## Crystals that contain potassium compared by formation energy, maximum atomic spin moment and volume per atom

For 9 crystals that contain potassium we calculated the formation energy, maximum atomic spin moment and volume per atom with PBE+U, using VASP. The results are collected in the table below.

| crystal | structure | formation energy (eV/atom) | max. spin moment of an atom (μB) | volume per atom (Å³) |
|---|---|---|---|---|
| K2Cr2Bi2O7 | C2/m | −1.766 | 2.80 | 20.59 |
| K2FeSi2O6 | C222_1 | −2.683 | 3.71 | 15.59 |
| K3Eu2AuAs2 | P6_3/mmc | −0.518 | 6.83 | 34.14 |
| K2MnSi3O9 | R3 | −2.787 | 3.14 | 14.36 |
| K3Ti7CoO17 | Cm | −3.114 | 0.00 | 12.95 |
| KMnCoO4 | Pmmn | −1.792 | 3.17 | 12.99 |
| K2MnAlF7 | Imma | −3.398 | 4.68 | 14.86 |
| K3CrO3 | I-43m | −1.730 | 2.85 | 22.50 |
| KFeSn3O8 | Cm | −2.024 | 4.30 | 13.80 |

The largest volume per atom in the table belongs to K3Eu2AuAs2, and the smallest volume per atom belongs to K3Ti7CoO17. The table shows a positive tendency between formation energy and volume per atom. A higher formation energy mostly comes with a larger volume per atom. KMnCoO4 and K2MnAlF7 go against this tendency. The formation energy of KMnCoO4 (−1.792 eV/atom) is higher than that of K2MnAlF7 (−3.398 eV/atom), yet its volume per atom (12.99 Å³) is smaller than the volume per atom of K2MnAlF7 (14.86 Å³).